The table below lists the density, lattice parameter a and band gap of 7 crystals with the cubic perovskite structure, as calculated with rev-vdW-DF2 in CP2K.

| crystal | density (g/cm³) | a (Å) | band gap (eV) |
|---|---|---|---|
| BaSnO3 | 6.797 | 4.2036 | 0.3 |
| SnPbO3 | 8.727 | 4.1437 | 0.6 |
| HfPbO3 | 10.242 | 4.1275 | 2.4 |
| BaTaO3 | 8.835 | 4.0984 | 0.0 |
| BaTiO3 | 5.956 | 4.0210 | 1.7 |
| SrTiO3 | 5.030 | 3.9273 | 1.8 |
| CaGeO3 | 4.903 | 3.7896 | 0.2 |

As the density increases, the lattice parameter a mostly increases too. Not every pair follows this pattern. For HfPbO3 the density is 10.242 g/cm³ and for BaSnO3 it is 6.797 g/cm³, so HfPbO3 has the higher density, yet the lattice parameter a of HfPbO3, 4.1275 Å, is smaller than the 4.2036 Å of BaSnO3. Of the crystals listed, BaSnO3 has the largest lattice parameter a, 4.2036 Å, and CaGeO3 the smallest, 3.7896 Å.